# Computed outward shift of the neighbours and maximum gap near the Fermi level of point defects in crystals that contain strontium

For 10 point defects in crystals that contain strontium, the table gives the outward shift of the neighbours and maximum gap near the Fermi level calculated with PBEsol in the unnamed code.

| crystal | crystal structure | defect | mean outward shift of neighbours (Å) | max. gap near the Fermi level (eV) |
|---|---|---|---|---|
| SrTiGeO5 | P2_1/c | O vacancy (site 4 of 5), cell of 31 atoms | 0.09 | 2.56 |
| SrCaAu4O8 | I-4 | O vacancy (site 1 of 2), cell of 27 atoms | -0.20 | 1.15 |
| BaSr2Ti3O9 | P-3m1 | Ti vacancy (site 1 of 2), cell of 29 atoms | 0.13 | 1.93 |
| Sr2HfTiO6 | I4/m | Hf-on-Ti antisite, cell of 40 atoms | 0.08 | 2.96 |
| SrN6 | Fddd | N vacancy (2-fold site), cell of 55 atoms | -0.60 | 3.46 |
| SrCaTi2O6 | I-42m | Sr-on-Ca antisite, cell of 40 atoms | 0.06 | 2.21 |
| SrCu2S2 | I4/mmm | S-on-Cu antisite, cell of 45 atoms | 0.09 | 1.02 |
| SrAgBiSe3 | P2_1/m | Se vacancy (next to 1 Ag, 2 Bi and 3 Sr), cell of 23 atoms | -0.09 | 1.04 |
| SrTa2O6 | P4/mmm | Ta vacancy, cell of 35 atoms | -0.28 | 1.35 |
| BaSrTi2O6 | R3m | Ti vacancy (site 1 of 2), cell of 29 atoms | 0.16 | 1.19 |

With 0.16 Å, the Ti vacancy in BaSrTi2O6 has the largest outward shift of the neighbours listed, while the N vacancy in SrN6 has the smallest at -0.60 Å. There is no clear link between outward shift of the neighbours and maximum gap near the Fermi level among these crystals. Of the crystals in the table, 5 contain titanium. Their mean outward shift of the neighbours is 0.10 Å, while the remaining ones average -0.22 Å.